The following data cover 12 crystals of space group Amm2 that contain phosphorus. For each crystal they give the Poisson's ratio, density, Young's modulus and transverse speed of sound, calculated with MACE-MPA-0 in MACE 0.3.16.

| crystal | Poisson's ratio | density (g/cm³) | Young's modulus (GPa) | transverse speed of sound (km/s) |
|---|---|---|---|---|
| Al3BP3N | 0.29 | 2.668 | 125 | 4.3 |
| Al4AsP3 | 0.30 | 2.691 | 111 | 4.0 |
| BaNa3Sr2P3 | 0.23 | 3.292 | 64 | 2.8 |
| GePN3 | 0.25 | 3.954 | 262 | 5.2 |
| Al2Ga2Sb3P | 0.28 | 4.477 | 70 | 2.5 |
| GaIn3SbP3 | 0.31 | 4.791 | 70 | 2.4 |
| GaIn3Sb2P2 | 0.31 | 5.031 | 56 | 2.1 |
| GaIn3As3P | 0.32 | 5.065 | 64 | 2.2 |
| GaIn3Sb3P | 0.31 | 5.214 | 50 | 1.9 |
| In4Sb3P | 0.32 | 5.281 | 47 | 1.8 |
| Sc2ZrRu3P3 | 0.31 | 7.002 | 225 | 3.5 |
| ScZr2Ru3P3 | 0.32 | 7.519 | 237 | 3.5 |

The data show a tendency for the density and the Poisson's ratio to move together. A crystal with a higher density mostly has a higher Poisson's ratio. A counterexample is found in Sc2ZrRu3P3 and GaIn3As3P. With 7.002 g/cm³ against 5.065 g/cm³, Sc2ZrRu3P3 has the higher density. With 0.31 against 0.32, its Poisson's ratio is still lower than that of GaIn3As3P. A mean density of 3.279 g/cm³ is found for the 3 crystals that contain aluminium. The other crystals give a mean of 5.239 g/cm³.